The table lists density, formation energy and mean nearest-neighbour distance for 13 crystals that contain indium, calculated with PET-OMat-S in UPET. The column for mean atomic mass is computed from the formula alone.

<table>
<tr><th>crystal</th><th>density (g/cm³)</th><th>formation energy (eV/atom)</th><th>mean atomic mass (u)</th><th>mean nearest-neighbour distance (Å)</th></tr>
<tr><td>GaIn (C2/m)</td><td>6.490</td><td>0.04</td><td>92</td><td>3.04</td></tr>
<tr><td>InGeSnSb3Te8 (Pm)</td><td>6.335</td><td>-0.06</td><td>121</td><td>2.97</td></tr>
<tr><td>In2AsP (R-3m)</td><td>6.200</td><td>-0.01</td><td>84</td><td>2.80</td></tr>
<tr><td>Al3In5N8 (Cm)</td><td>5.768</td><td>-0.48</td><td>48</td><td>1.99</td></tr>
<tr><td>Li2NdIn (Heusler)</td><td>5.266</td><td>-0.33</td><td>68</td><td>3.03</td></tr>
<tr><td>ScInN2 (R3m)</td><td>5.075</td><td>-0.81</td><td>47</td><td>2.13</td></tr>
<tr><td>Li2LaIn (Heusler)</td><td>4.921</td><td>-0.32</td><td>67</td><td>3.08</td></tr>
<tr><td>In6SbAsP4 (Pm)</td><td>4.901</td><td>-0.19</td><td>84</td><td>2.61</td></tr>
<tr><td>Ga3In3SbAs2P3 (Pm)</td><td>4.872</td><td>-0.23</td><td>77</td><td>2.51</td></tr>
<tr><td>Sc6InSnC2 (Fm-3m)</td><td>4.661</td><td>-0.77</td><td>53</td><td>2.46</td></tr>
<tr><td>SrInP (P-6m2)</td><td>4.638</td><td>-0.47</td><td>78</td><td>2.96</td></tr>
<tr><td>Al2InAs2P (Cm)</td><td>3.978</td><td>-0.42</td><td>58</td><td>2.46</td></tr>
<tr><td>Al3GaInP5 (R3m)</td><td>3.185</td><td>-0.49</td><td>42</td><td>2.40</td></tr>
</table>

The highest formation energy in the table belongs to GaIn (0.04 eV/atom), the lowest to ScInN2 (-0.81 eV/atom). Formation energy and mean atomic mass tend to move together here. Crystals with a higher formation energy mostly show a higher mean atomic mass. Compared with SrInP, Li2LaIn has a higher formation energy (-0.32 eV/atom against -0.47 eV/atom) but a lower mean atomic mass (67 u against 78 u), contrary to the tendency.

Limitation: calculations like these say nothing about whether every crystal listed can be made. Several exist only on paper.